## Calculated density and minimum optical phonon frequency of crystals that contain cobalt

This table holds density and minimum optical phonon frequency for 9 crystals that contain cobalt. The calculations used LDA as implemented in GPAW 26.7.0.

| crystal | structure | density (g/cm³) | min. optical phonon at Γ (cm⁻¹) |
|---|---|---|---|
| Co4Si3Ge | R3 | 7.62 | 186.42 |
| AlGaCo2 | Heusler | 8.01 | 232.68 |
| ZrCoP | half-Heusler | 6.87 | 272.28 |
| Al2Co | antifluorite | 4.36 | 287.14 |
| HfCo2 | cubic Laves | 13.03 | 106.10 |
| TiCo2Bi | Heusler | 11.29 | -96.78 |
| TiCoBi | half-Heusler | 10.28 | 212.97 |
| TiCoAs | half-Heusler | 7.28 | 265.67 |
| Co2NiGe2 | P3m1 | 8.78 | 98.65 |

Crystals with a higher minimum optical phonon frequency mostly have a lower density. AlGaCo2 is an exception. Its minimum optical phonon frequency is higher than that of Co4Si3Ge (232.68 cm⁻¹ against 186.42 cm⁻¹), but its density is higher (8.01 g/cm³ against 7.62 g/cm³). Across the table, the density ranges from 4.36 g/cm³ for Al2Co to 13.03 g/cm³ for HfCo2. Imaginary phonon frequencies appear in the table as negative numbers. Any one of them shows that the structure is not stable as it is.